Films with (110) faces: band gap and surface energy

The band gap and surface energy shown below were computed for 6 films with (110) faces using r2SCAN in GPAW 26.7.0.

| crystal | crystal structure | film | band gap (eV) | surface energy (J/m²) |
|---|---|---|---|---|
| Al3Ru2(110) | I4/mmm | 4.3 Å | 0.0 | 2.3 |
| Y4HfN5(110) | I4/m | 21.3 Å | 0.0 | 1.9 |
| CaCdAu2(110) | Heusler | 7.3 Å | 0.0 | 0.7 |
| SnTe(110) | rock salt | 6.8 Å | 0.0 | 0.5 |
| ZnSe(110) | zinc blende | 11.9 Å | 2.3 | 0.4 |
| RbNaF2(110) | P4/mmm | 10.6 Å | 5.3 | 0.0 |

The surface energy ranges from 0.0 J/m² for RbNaF2(110) to 2.3 J/m² for Al3Ru2(110). A higher surface energy generally goes along with a smaller band gap in this set.